The elastic constant C44, mean nearest-neighbour distance and heat capacity at 300 K of crystals of space group Fm-3m

The table below lists the elastic constant C44, mean nearest-neighbour distance and heat capacity at 300 K of 14 crystals of space group Fm-3m, which I calculated with PET-OMAD-S in UPET 0.3.1.

```
crystal     C44 (GPa)  mean nearest-neighbour distance (Å)  isobaric heat capacity at 300 K (J/(K·mol of atoms))
Ba2NbAlO6         119                                 2.14                                                 20.28
Ba2HfTiO6         103                                 2.17                                                 21.10
Ba2ZrTiO6          97                                 2.17                                                 21.20
Li3Sb              44                                 2.81                                                 23.11
Sr6BiSbN2          42                                 2.79                                                 23.86
Li3Au              29                                 2.69                                                 23.03
Sr2FeH6            28                                 1.83                                                 12.42
Ta3Nb              24                                 2.84                                                 24.56
Cs2NaScF6          24                                 2.28                                                 23.81
Cs2NaInF6          21                                 2.33                                                 23.84
Cs2NaYF6           19                                 2.39                                                 24.01
Rb2NaRhF6          19                                 2.21                                                 23.02
Ba2RuH6            17                                 1.97                                                 13.45
Cs2AgSbCl6          9                                 2.86                                                 25.44
```

As a rough rule, the higher the heat capacity at 300 K, the larger the mean nearest-neighbour distance, with some exceptions. I would point to Cs2NaYF6 and Li3Sb as a case that goes against this. Although Cs2NaYF6 has the higher heat capacity at 300 K (24.01 J/(K·mol of atoms), compared with 23.11 J/(K·mol of atoms)), its mean nearest-neighbour distance (2.39 Å) is smaller than that of Li3Sb (2.81 Å). For Li3Sb and Rb2NaRhF6 the heat capacity at 300 K is nearly the same, 23.11 J/(K·mol of atoms) and 23.02 J/(K·mol of atoms), whereas the mean nearest-neighbour distance is clearly different, 2.81 Å and 2.21 Å.